Each row below is one of 7 crystals of space group P-6m2 that contain oxygen, with its degree of spin polarisation near the Fermi level and lattice parameter a as calculated by VASP using PBE+D3(BJ).

| crystal | degree of spin polarisation (%) | a (Å) |
|---|---|---|
| VWO4 | 61 | 2.793 |
| VGaSe2O2 | 46 | 2.786 |
| VAlSe2O2 | 32 | 2.768 |
| VSbO4 | 30 | 2.954 |
| RuWO4 | 27 | 2.860 |
| ScVSe2O2 | 26 | 2.919 |
| VBiSe2O2 | 26 | 2.955 |

The lattice parameter a mostly runs against the degree of spin polarisation near the Fermi level: when the degree of spin polarisation near the Fermi level is higher, the lattice parameter a is usually smaller. An example that goes the other way: the degree of spin polarisation near the Fermi level of VWO4 (61 %) is higher than that of VAlSe2O2 (32 %), and still VWO4 has a larger lattice parameter a, 2.793 Å compared with 2.768 Å.